### Calculated net spin moment per atom, formation energy and mean nearest-neighbour distance of crystals of space group Cmmm

The table lists the net spin moment per atom, formation energy and mean nearest-neighbour distance of 14 crystals of space group Cmmm, calculated with PBEsol in GPAW. The mean atomic mass is not a calculated result but follows directly from the chemical formula. The calculations give no information on the synthesizability of all of these crystals. Several exist only as computed structures.

| crystal | net moment per atom (μB) | formation energy (eV/atom) | mean nearest-neighbour distance (Å) | mean atomic mass (u) |
|---|---|---|---|---|
| TlFe2 | 0.000 | 0.564 | 2.5690 | 105.4 |
| Mn3Cd2Re3Ge4 | 0.608 | 0.231 | 2.5531 | 103.2 |
| Co3Pd | 1.370 | 0.100 | 2.5426 | 70.8 |
| MnAl4NiRh2 | 0.122 | −0.739 | 2.5138 | 53.4 |
| Fe2CoRh | 2.118 | 0.008 | 2.4803 | 68.4 |
| Fe2Sn | 0.000 | 0.279 | 2.4737 | 76.8 |
| FeSiGe | 0.327 | −0.267 | 2.4322 | 52.2 |
| Fe3Co2Ni | 2.012 | 0.014 | 2.4314 | 57.3 |
| Hf2TiVN4 | 0.116 | −1.653 | 2.1769 | 64.0 |
| La3TiAl2O9 | 0.061 | −3.315 | 2.0413 | 44.2 |
| AlFe2B2 | 0.491 | −0.438 | 2.0011 | 32.1 |
| MgFeF4 | 0.667 | −2.651 | 1.9981 | 26.0 |
| Mg3FeF8 | 0.333 | −3.084 | 1.9932 | 23.4 |
| HfVO4 | 0.167 | −2.838 | 1.9582 | 48.9 |

Averaged over the 3 crystals that contain cobalt, the net spin moment per atom is 1.833 μB, while the other crystals give a mean of 0.263 μB. The mean atomic mass and the net spin moment per atom show no systematic relation here.